This table gathers calculated values of the maximum shift of a host atom, outward shift of the neighbours, gap between filled and empty levels and defect formation energy for 6 point defects in crystals that contain carbon. All of them come from PBE calculations run in the unnamed code.

| crystal | crystal structure | defect | max. shift of a host atom (Å) | mean outward shift of neighbours (Å) | gap between filled and empty levels (eV) | defect formation energy (eV) |
|---|---|---|---|---|---|---|
| TiSiC2 | Cm | Si vacancy (site 4 of 5), cell of 39 atoms | 1.68 | 0.72 | 0.313 | 5.423 |
| FeAgC2O6 | R-3 | C vacancy, cell of 29 atoms | 0.47 | 0.35 | 0.000 | 4.809 |
| SiC | zinc blende | Si vacancy, cell of 53 atoms | 0.19 | 0.19 | 0.000 | 7.293 |
| TaNbC | C2/m | Ta-on-Nb antisite, +1.5% biaxial strain in the (11-20) plane, cell of 24 atoms | 0.01 | -0.01 | 0.000 | -0.159 |
| ScGa3C3 | P6_3/mmc | Ga-on-Sc antisite, cell of 56 atoms | 0.03 | -0.01 | 0.000 | 4.331 |
| Si4SnC5 | P3m1 | Si-on-Sn antisite, cell of 40 atoms | 0.24 | -0.19 | 1.028 | -3.162 |

Among all entries, the Si vacancy in SiC shows the highest defect formation energy and the Si-on-Sn antisite in Si4SnC5 the lowest defect formation energy, with values of 7.293 eV and -3.162 eV respectively. For most pairs of crystals in the table, the one whose outward shift of the neighbours is larger also has the higher defect formation energy. One exception is the Si vacancy in TiSiC2 compared with the Si vacancy in SiC. Although the outward shift of the neighbours of the Si vacancy in TiSiC2 is larger, at 0.72 Å against 0.19 Å, its defect formation energy of 5.423 eV is lower than the 7.293 eV of the Si vacancy in SiC.

The defect energies are for neutral defects, where atoms are exchanged with the pure elements.